**Worked example: Young's modulus and mean nearest-neighbour distance of crystals that contain sulfur**

The table below lists the Young's modulus and mean nearest-neighbour distance of 13 crystals that contain sulfur. All values were calculated with PET-OMat-S in UPET 0.3.1.

```
crystal      structure  Young's modulus (GPa)  mean nearest-neighbour distance (Å)
ZnS           wurtzite                   90.2                               2.3589
AlTlSeS         P4/mmm                   41.8                               2.7988
VSn3S8            R-3m                   58.0                               2.4886
Zn3Cd2Se2S3         Cm                   63.0                               2.4241
GaW4S8           F-43m                  104.7                               2.3468
Zn2Cd2SeS3        Fmm2                   62.2                               2.4404
KPtS6I           P-31c                   21.0                               2.4909
CdSnS2            Pmmm                   63.2                               2.7891
CsLaS2            R-3m                   50.1                               3.0875
CdZnS2           P-4m2                   65.1                               2.4242
ZnCdC2S6           R-3                   42.2                               1.8994
NaFeP2S7            C2                   20.6                               2.1616
Hg2SeS            R-3m                   55.7                               2.8298
```

The Young's modulus ranges from 20.6 GPa for NaFeP2S7 to 104.7 GPa for GaW4S8. A clear link between mean nearest-neighbour distance and Young's modulus is not apparent in this set of crystals. The mean nearest-neighbour distance of VSn3S8 (2.4886 Å) is close to that of KPtS6I (2.4909 Å). Their Young's modulus, however, differs clearly, with 58.0 GPa for VSn3S8 against 21.0 GPa for KPtS6I.